Calculated density and mean nearest-neighbour distance of crystals of space group P4/mmm that contain tin

The density and mean nearest-neighbour distance given below for 7 crystals of space group P4/mmm that contain tin were obtained from SCAN calculations performed with VASP. The mean atomic mass requires no calculation, being determined by the composition of each crystal.

| crystal | density (g/cm³) | mean atomic mass (u) | mean nearest-neighbour distance (Å) |
|---|---|---|---|
| BaTi2SnO6 | 6.02 | 44.78 | 2.13 |
| Mg4GeSn | 3.39 | 48.09 | 2.82 |
| Ti2SnPbO6 | 7.16 | 51.76 | 2.12 |
| Mg2SnPBr3 | 4.08 | 62.57 | 2.80 |
| Li2SnPb | 6.76 | 84.95 | 3.00 |
| GeSnTeS | 5.60 | 87.75 | 2.91 |
| SnPbTeSe | 7.17 | 133.12 | 3.12 |

Crystals with a higher mean atomic mass generally also have a larger mean nearest-neighbour distance, although the trend is not without exceptions. Ti2SnPbO6 and BaTi2SnO6 provide a counterexample. The mean atomic mass of Ti2SnPbO6 is higher (51.76 u against 44.78 u), but the mean nearest-neighbour distance of Ti2SnPbO6 is smaller (2.12 Å against 2.13 Å). The values of mean nearest-neighbour distance span the interval between 2.12 Å, for Ti2SnPbO6, and 3.12 Å, for SnPbTeSe.

It should be borne in mind that these calculations give no indication of whether every crystal listed can be synthesised. Some are known only as hypothetical structures.